Comparison of estimated Vickers hardness, bulk modulus and Poisson's ratio across crystals of space group Imm2

This page collects the estimated Vickers hardness, bulk modulus and Poisson's ratio of 14 crystals of space group Imm2, as calculated with GFN1-xTB in tblite.

\begin{tabular}{lrrr}
\hline
crystal & estimated Vickers hardness (GPa) & bulk modulus (GPa) & Poisson's ratio \\
\hline
Si5Sn & 6.0 & 84.3 & 0.2966 \\
Si3Ge5Sn2 & 4.9 & 73.3 & 0.3084 \\
Si2Ge7Sn & 5.2 & 71.5 & 0.2936 \\
Ga2In3P5 & 4.8 & 71.1 & 0.3045 \\
SiGe7Sn2 & 4.8 & 69.7 & 0.3037 \\
Al2In3P5 & 4.5 & 69.4 & 0.3133 \\
Al2InP3 & 4.8 & 69.3 & 0.2997 \\
Al5As2P3 & 5.2 & 68.8 & 0.2864 \\
Al3As2P & 4.8 & 68.4 & 0.2982 \\
Al5As4P & 4.5 & 67.6 & 0.3069 \\
SiGe2Sn3 & 3.1 & 65.3 & 0.3587 \\
In5As2P3 & 3.1 & 61.3 & 0.3493 \\
Ga3In2As5 & 3.6 & 59.5 & 0.3219 \\
Ga5SbAs4 & 4.2 & 55.8 & 0.2856 \\
\hline
\end{tabular}

The estimated Vickers hardness and the bulk modulus go roughly together in this table, in that a higher estimated Vickers hardness usually comes with a higher bulk modulus. One exception is Al5As2P3 against Ga2In3P5: Al5As2P3 has the higher estimated Vickers hardness (5.2 GPa against 4.8 GPa), yet its bulk modulus is lower, at 68.8 GPa compared with 71.1 GPa. Of all the entries, Si5Sn comes out with the highest bulk modulus (84.3 GPa) and Ga5SbAs4 with the lowest bulk modulus (55.8 GPa). Of the crystals in the table, 6 contain arsenic. Their mean bulk modulus is 63.6 GPa, while that of the others is 71.7 GPa.